### Computed layer spacing, mean nearest-neighbour distance and energy above the bulk of sheets that contain zirconium

Here are the calculated layer spacing, mean nearest-neighbour distance and energy above the bulk for 11 sheets that contain zirconium, obtained with MACE-MPA-0+D3(BJ) in MACE.

```
crystal	form	layer spacing (Å)	mean nearest-neighbour distance (Å)	energy above the bulk (J/m²)
ZrAsBr	5 layers	6.1814	2.693	0.56
Zr2Se3S	3 layers	6.0350	2.622	0.45
ZrHfS4	4 layers	5.7552	2.539	0.41
ZrBrN	3 layers	8.5139	2.358	0.22
Zr2Hf3S10	2 layers	5.6946	2.539	0.39
ZrHf2TiS8	2 layers	5.7005	2.494	0.40
ZrSnS4	2 layers	5.6696	2.568	0.44
ZrTiN2Cl2	3 layers	8.0809	2.213	0.31
ZrTiP2Cl2	3 layers	6.1257	2.497	0.33
ZrTiI2N2	2 layers	9.4534	2.342	0.31
ZrHfN2Cl2	2 layers	9.2628	2.335	0.33
```

Crystals with a larger mean nearest-neighbour distance mostly have a higher energy above the bulk as well, though not without exceptions. Not every pair follows the tendency. ZrBrN has a larger mean nearest-neighbour distance than ZrHfN2Cl2 (2.358 Å against 2.335 Å), yet its energy above the bulk of 0.22 J/m² is lower than the 0.33 J/m² of ZrHfN2Cl2. The energy above the bulk is highest for ZrAsBr (0.56 J/m²) and lowest for ZrBrN (0.22 J/m²).